### Results for crystals of space group Pa-3: mean nearest-neighbour distance and density

We calculate the mean nearest-neighbour distance and density of 12 crystals of space group Pa-3 with rev-vdW-DF2, using Quantum ESPRESSO, and collect the results in the table below. The mean atomic mass does not come from the calculations. It follows from the formula.

```json
[
  {"crystal": "N", "mean nearest-neighbour distance (Å)": 1.11, "density (g/cm³)": 1.1, "mean atomic mass (u)": 14},
  {"crystal": "P", "mean nearest-neighbour distance (Å)": 1.92, "density (g/cm³)": 1.5, "mean atomic mass (u)": 31},
  {"crystal": "RuS2", "mean nearest-neighbour distance (Å)": 2.27, "density (g/cm³)": 6.1, "mean atomic mass (u)": 55},
  {"crystal": "WS2", "mean nearest-neighbour distance (Å)": 2.42, "density (g/cm³)": 8.0, "mean atomic mass (u)": 83},
  {"crystal": "RuSe2", "mean nearest-neighbour distance (Å)": 2.48, "density (g/cm³)": 8.1, "mean atomic mass (u)": 86},
  {"crystal": "PdSe2", "mean nearest-neighbour distance (Å)": 2.51, "density (g/cm³)": 7.3, "mean atomic mass (u)": 88},
  {"crystal": "GaSb", "mean nearest-neighbour distance (Å)": 2.66, "density (g/cm³)": 5.9, "mean atomic mass (u)": 96},
  {"crystal": "CoTe2", "mean nearest-neighbour distance (Å)": 2.60, "density (g/cm³)": 8.3, "mean atomic mass (u)": 105},
  {"crystal": "WSe2", "mean nearest-neighbour distance (Å)": 2.55, "density (g/cm³)": 9.5, "mean atomic mass (u)": 114},
  {"crystal": "NbTe2", "mean nearest-neighbour distance (Å)": 2.83, "density (g/cm³)": 7.1, "mean atomic mass (u)": 116},
  {"crystal": "PdTe2", "mean nearest-neighbour distance (Å)": 2.76, "density (g/cm³)": 8.1, "mean atomic mass (u)": 121},
  {"crystal": "ReTe2", "mean nearest-neighbour distance (Å)": 2.70, "density (g/cm³)": 10.4, "mean atomic mass (u)": 147}
]
```

Among the crystals, NbTe2 reaches the largest mean nearest-neighbour distance with 2.83 Å, while N shows the smallest mean nearest-neighbour distance with 1.11 Å. Sorting by mean nearest-neighbour distance, we find that the mean atomic mass mostly rises along with it.

A comparison of GaSb and WSe2 runs against this tendency. GaSb has the larger mean nearest-neighbour distance of the two (2.66 Å against 2.55 Å), while its mean atomic mass (96 u) is lower than that of WSe2 (114 u). A further exception appears for NbTe2 and ReTe2. Although NbTe2 has the larger mean nearest-neighbour distance, with 2.83 Å against 2.70 Å for ReTe2, the calculation gives NbTe2 a mean atomic mass of 116 u, which is lower than the 147 u of ReTe2.